**Overview of distance to the site's neighbours and change in volume per atom in point defects in crystals that contain indium**

Each row below is one of 6 point defects in crystals that contain indium, with its distance to the site's neighbours and change in volume per atom as calculated by SIESTA 5.4.2 using PBE+D3.

| crystal | crystal structure | defect | mean distance to neighbours (Å) | change in volume (%) |
|---|---|---|---|---|
| GaIn3Se4 | P3m1 | 25% Sb, −2% biaxial strain in the (0001) plane | 2.929 | 3.467 |
| AlGaIn2P4 | R3m | 25% Te | 2.869 | 10.371 |
| In5SbAs4 | I-4m2 | 10% Sn | 2.719 | 1.507 |
| GaInSe2 | P-6m2 | Cd-doped, cell of 32 atoms | 2.627 | 0.014 |
| In2SbAs | P3m1 | 5.56% Zn | 2.598 | −1.533 |
| GaIn3N4 | P3m1 | 6.25% C | 2.174 | 0.314 |

There is a general trend in the table for the change in volume per atom to be larger where the distance to the site's neighbours is larger. The trend does not hold for GaIn3Se4 with 25% Sb and AlGaIn2P4 with 25% Te. GaIn3Se4 with 25% Sb has a larger distance to the site's neighbours than AlGaIn2P4 with 25% Te (2.929 Å and 2.869 Å). Its change in volume per atom of 3.467 % is still smaller than the 10.371 % of AlGaIn2P4 with 25% Te.